Calculations with PBEsol in GPAW give the formation energy and density of states near the Fermi level of the 14 crystals that contain tungsten listed in the table below.

| crystal | structure | formation energy (eV/atom) | DOS within 0.2 eV of the Fermi level (states/eV per atom) |
|---|---|---|---|
| IrW | CsCl type | 0.4179 | 1.6 |
| RuWN2 | P3m1 | 0.0587 | 0.6 |
| WMo | P2/m | -0.0010 | 0.5 |
| WMo | Pmmm | -0.0083 | 0.5 |
| TaWMo2P4 | P3m1 | -0.0281 | 0.8 |
| ZrNbW | Imma | -0.0402 | 1.0 |
| TaW6 | R-3 | -0.0534 | 0.4 |
| TaWC | R3m | -0.2793 | 0.5 |
| ZrWTe8 | P422 | -0.3033 | 0.3 |
| VW3CN3 | Cm | -0.3518 | 0.4 |
| NbWSi4 | C2/m | -0.5109 | 0.3 |
| HfW3N4 | C2/m | -0.6928 | 0.4 |
| WGeO4 | Cmmm | -1.8007 | 0.3 |
| TiWO5 | Amm2 | -2.4695 | 0.1 |

The formation energy tends to follow the density of states near the Fermi level. Crystals whose density of states near the Fermi level is higher mostly show a higher formation energy, though not in every case. The tendency does not hold for ZrNbW and WMo (P2/m). Here the crystal with the higher density of states near the Fermi level, ZrNbW (1.0 states/eV per atom against 0.5 states/eV per atom), has the lower formation energy: -0.0402 eV/atom against -0.0010 eV/atom. The same kind of exception appears when HfW3N4 is set beside ZrWTe8. Here HfW3N4 has the higher density of states near the Fermi level (0.4 states/eV per atom, compared with 0.3 states/eV per atom), and yet its formation energy is lower (-0.6928 eV/atom, compared with -0.3033 eV/atom). The formation energy spans a range from -2.4695 eV/atom for TiWO5 up to 0.4179 eV/atom for IrW.